## Calculated surface energy, mean nearest-neighbour distance and work function of films with (100) faces that contain palladium

The table lists the surface energy, mean nearest-neighbour distance and work function of 9 films with (100) faces that contain palladium. All values were calculated with PBEsol in VASP.

```json
[
  {"crystal": "PdPtSi(100)", "crystal structure": "C2/m", "film": "6.5 Å", "surface energy (J/m²)": 1.334, "mean nearest-neighbour distance (Å)": 2.396, "work function (eV)": 4.7},
  {"crystal": "PdPtSiGe(100)", "crystal structure": "Pmn2_1", "film": "3.6 Å", "surface energy (J/m²)": 1.209, "mean nearest-neighbour distance (Å)": 2.413, "work function (eV)": 4.8},
  {"crystal": "Pd4SiGe(100)", "crystal structure": "C2/m", "film": "9.9 Å", "surface energy (J/m²)": 1.144, "mean nearest-neighbour distance (Å)": 2.421, "work function (eV)": 4.6},
  {"crystal": "NiPdGe2(100)", "crystal structure": "Pmn2_1", "film": "3.5 Å", "surface energy (J/m²)": 1.302, "mean nearest-neighbour distance (Å)": 2.438, "work function (eV)": 4.8},
  {"crystal": "GaPd2Sb(100)", "crystal structure": "Pmn2_1", "film": "3.7 Å", "surface energy (J/m²)": 1.064, "mean nearest-neighbour distance (Å)": 2.453, "work function (eV)": 4.5},
  {"crystal": "ZnAlPd4(100)", "crystal structure": "Pmn2_1", "film": "4.1 Å", "surface energy (J/m²)": 1.739, "mean nearest-neighbour distance (Å)": 2.516, "work function (eV)": 4.8},
  {"crystal": "Pd2TeSe3(100)", "crystal structure": "P2_1", "film": "19.0 Å", "surface energy (J/m²)": 0.372, "mean nearest-neighbour distance (Å)": 2.536, "work function (eV)": 4.7},
  {"crystal": "NaPd3(100)", "crystal structure": "I4/mmm", "film": "7.9 Å", "surface energy (J/m²)": 1.003, "mean nearest-neighbour distance (Å)": 2.705, "work function (eV)": 4.1},
  {"crystal": "Ag2PdSn(100)", "crystal structure": "Pmn2_1", "film": "7.0 Å", "surface energy (J/m²)": 0.947, "mean nearest-neighbour distance (Å)": 2.805, "work function (eV)": 4.7}
]
```

In most pairs of crystals, the one with the higher surface energy has the smaller mean nearest-neighbour distance. ZnAlPd4(100) does not fit this pattern when set beside PdPtSiGe(100). Its surface energy is higher, 1.739 J/m² against 1.209 J/m². Its mean nearest-neighbour distance is larger, 2.516 Å against 2.413 Å. The largest mean nearest-neighbour distance in the table belongs to Ag2PdSn(100), with 2.805 Å. The smallest belongs to PdPtSi(100), with 2.396 Å.